## The band gap and ionisation energy of films that contain vanadium

Calculations with PBEsol, carried out in VASP 6.6.1, give the band gap and ionisation energy of the 11 films that contain vanadium listed below.

\begin{tabular}{lrrrr}
\hline
crystal & crystal structure & film & band gap (eV) & ionisation energy (eV) \\
\hline
VInC2(11-20) & R3m & 6.8 Å & 0.19 & 4.09 \\
VCrO4(110) & Cmcm & 4.6 Å & 0.34 & 6.59 \\
VBS4(100) & I-4 & 5.1 Å & 0.44 & 5.88 \\
V2CuO6(100) & P-1 & 13.8 Å & 0.45 & 6.76 \\
VGaS4(110) & Cmcm & 16.9 Å & 0.62 & 4.44 \\
V2SO4(010) & – & 12 Å, S at the surface & 1.09 & 6.67 \\
BiVO4(100) & P4/nbm & 11.2 Å & 1.70 & 7.09 \\
V2Zn2O7(110) & C2/m & 15.1 Å & 2.10 & 7.41 \\
Na3VO4(100) & I-42m & 7.5 Å & 2.15 & 5.51 \\
MgV2O6(010) & C2/m & 6.9 Å & 2.72 & 7.59 \\
YVO4(110) & I4\_1/amd & 7.5 Å & 2.72 & 7.50 \\
\hline
\end{tabular}

The 8 crystals that contain oxygen have a mean band gap of 1.66 eV, the others one of 0.42 eV. On the whole, a larger band gap goes with a higher ionisation energy in this table. Compared with V2CuO6(100), Na3VO4(100) has the larger band gap (2.15 eV against 0.45 eV). Even so, its ionisation energy is lower: 5.51 eV against 6.76 eV.